This table holds calculated values of the mean nearest-neighbour distance and density for 15 crystals of space group P-43m, obtained with SevenNet-l3i5 in SevenNet 0.13.0. The mean atomic mass in the table is not a result of the calculations but follows from the formula.

```
crystal      mean atomic mass (u)  mean nearest-neighbour distance (Å)  density (g/cm³)
Mg3CdS4                        39                                 2.48             2.73
Al3GaP4                        34                                 2.38             2.74
GaAl3As4                       56                                 2.49             3.94
SiGe7                          67                                 2.45             4.78
Ga4As3P                        67                                 2.43             4.84
AlGa3Sb4                       90                                 2.68             5.06
Cu4SO                          50                                 1.93             5.16
Zn3BeTe4                       89                                 2.57             5.31
Ga4As3N                        65                                 2.22             5.40
Mo3SiC4                        45                                 1.90             6.23
In4AsN3                        72                                 2.27             6.39
Al5Ga3Au4                      94                                 2.64             8.23
Mn8Ru4Si3Ge                    63                                 2.51             8.41
Y4NiPt3Sb4                    124                                 2.81             8.73
Hf3GeO8                        61                                 1.97             9.39
```

Y4NiPt3Sb4 has the largest mean nearest-neighbour distance in the table, 2.81 Å, and Mo3SiC4 has the smallest, 1.90 Å. On the whole, the mean nearest-neighbour distance rises with the mean atomic mass, with some exceptions. Compared with Mg3CdS4, Ga4As3N has a higher mean atomic mass, 65 u against 39 u, but a mean nearest-neighbour distance that is smaller, 2.22 Å against 2.48 Å.